# Calculated maximum shift of a host atom, maximum atomic spin moment and gap between filled and empty levels for point defects in crystals that contain chlorine

I ran PBEsol calculations in GPAW for 6 point defects in crystals that contain chlorine. The table gives their maximum shift of a host atom, maximum atomic spin moment and gap between filled and empty levels.

```
crystal	crystal structure	defect	max. shift of a host atom (Å)	max. spin moment of an atom (μB)	gap between filled and empty levels (eV)
K4NaCl5	I4/m	K vacancy, cell of 29 atoms	0.30	0.07	0.0
CsRbPdCl6	F-43m	Cl vacancy, cell of 35 atoms	0.16	0.44	0.4
Cr3AlCl4O4	–	O vacancy (next to 4 Cr), sheet, cell of 23 atoms	0.08	2.72	0.5
Li4BrCl3	C2/m	Br interstitial, +3% biaxial strain in the (001) plane, cell of 33 atoms	1.38	0.32	0.5
CrClO	–	Cl vacancy, sheet, cell of 23 atoms	0.09	2.98	0.6
LiCl	Immm	Li interstitial, +1.6% biaxial strain in the (110) plane, cell of 33 atoms	0.60	0.05	0.7
```

The Br interstitial in Li4BrCl3 has the largest maximum shift of a host atom in the table, at 1.38 Å. The O vacancy in Cr3AlCl4O4 has the smallest, at 0.08 Å. Maximum atomic spin moment and maximum shift of a host atom mostly move in opposite directions. Where the maximum atomic spin moment is larger, the maximum shift of a host atom is usually smaller. Against this, the Br interstitial in Li4BrCl3 has a larger maximum atomic spin moment than the K vacancy in K4NaCl5 (0.32 μB against 0.07 μB). Its maximum shift of a host atom, 1.38 Å, is larger than that of the K vacancy in K4NaCl5, 0.30 Å.